### Computed density and volume per atom of selected crystals of space group Im-3m that contain hydrogen

Listed here are the density and volume per atom of 11 crystals of space group Im-3m that contain hydrogen, as obtained from PBE calculations run in VASP 6.6.1. Unlike the other columns, the mean atomic mass is taken from the formula, not from the calculations.

| crystal | mean atomic mass (u) | density (g/cm³) | volume per atom (Å³) |
|---|---|---|---|
| LiH3 | 2.5 | 0.7 | 5.53 |
| BeH4 | 2.6 | 0.9 | 4.88 |
| GaH6 | 10.8 | 3.3 | 5.44 |
| MnH4 | 11.8 | 3.0 | 6.46 |
| CuH3 | 16.6 | 4.6 | 6.01 |
| MoH4 | 20.0 | 4.5 | 7.34 |
| Ti4H | 38.5 | 4.3 | 14.84 |
| BiH4 | 42.6 | 6.0 | 11.76 |
| Mo3H | 72.2 | 8.0 | 14.94 |
| Sn4H | 95.2 | 6.6 | 23.99 |
| La4H | 111.3 | 6.5 | 28.56 |

The largest volume per atom in the table belongs to La4H, at 28.56 Å³. The smallest belongs to BeH4, at 4.88 Å³. On the whole, a larger volume per atom goes together with a higher mean atomic mass in this table. One exception is LiH3. Its volume per atom is larger than that of BeH4 (5.53 Å³ against 4.88 Å³), and still its mean atomic mass, at 2.5 u, is lower than that of BeH4, at 2.6 u.